Below, the density and lattice parameter a are listed for 7 crystals with the half-Heusler structure. These values were obtained from calculations with PBE+D3 in CP2K. The mean atomic mass is not a result of the calculations but follows directly from the formula.

| crystal | mean atomic mass (u) | density (g/cm³) | a (Å) |
|---|---|---|---|
| BaICl | 99.89 | 4.053 | 7.89 |
| BaIF | 94.41 | 4.283 | 7.60 |
| MgAuSn | 113.33 | 8.273 | 6.49 |
| AlInC | 51.27 | 5.114 | 5.85 |
| BaIBr | 114.71 | 4.405 | 8.04 |
| AlGaC | 36.24 | 4.330 | 5.50 |
| ZnAlC | 34.79 | 4.747 | 5.27 |

The mean atomic mass and the lattice parameter a broadly rise together: the crystals with a higher mean atomic mass mostly have a larger lattice parameter a. This does not hold for MgAuSn and BaICl. The mean atomic mass of MgAuSn is higher (113.33 u against 99.89 u), but its lattice parameter a is smaller, at 6.49 Å against 7.89 Å.

The 3 crystals that contain iodine have a mean lattice parameter a of 7.84 Å, and the others one of 5.78 Å. When one element is exchanged for heavier members of the same group, as in BaIF 7.60 Å, BaICl 7.89 Å, BaIBr 8.04 Å, the lattice parameter a rises at each step. Similar values of mean atomic mass, 113.33 u for MgAuSn and 114.71 u for BaIBr, go here with clearly different lattice parameters a: 6.49 Å and 8.04 Å.